# Band gaps of crystals that contain magnesium

The band gaps given here for 8 crystals that contain magnesium were calculated, with LDA as the method and CP2K as the code. The relaxation of the structures was carried out with r2SCAN, before the calculations reported here. The mean atomic mass is listed for reference and follows from the formula, not from any calculation.

| crystal | structure | band gap (eV) | mean atomic mass (u) |
|---|---|---|---|
| Mg7CdO8 | P3m1 | 1.122 | 25.7 |
| Mg2Zn5O7 | R3m | 0.914 | 34.8 |
| Mg3Cu3P4 | P-43m | 0.000 | 38.7 |
| MgTi4InC2 | P-6m2 | 0.000 | 44.3 |
| MgIn2O4 | spinel | 1.782 | 45.4 |
| Mg3Cu3As4 | P-43m | 0.000 | 56.3 |
| MgGa3Ni4 | R-3m | 0.000 | 58.5 |
| MgZn3CdSe5 | Imm2 | 0.961 | 72.8 |

No clear tendency links the mean atomic mass to the band gap in this table. Averaged over the 3 crystals that contain oxygen, the band gap is 1.273 eV. For the rest it is 0.192 eV.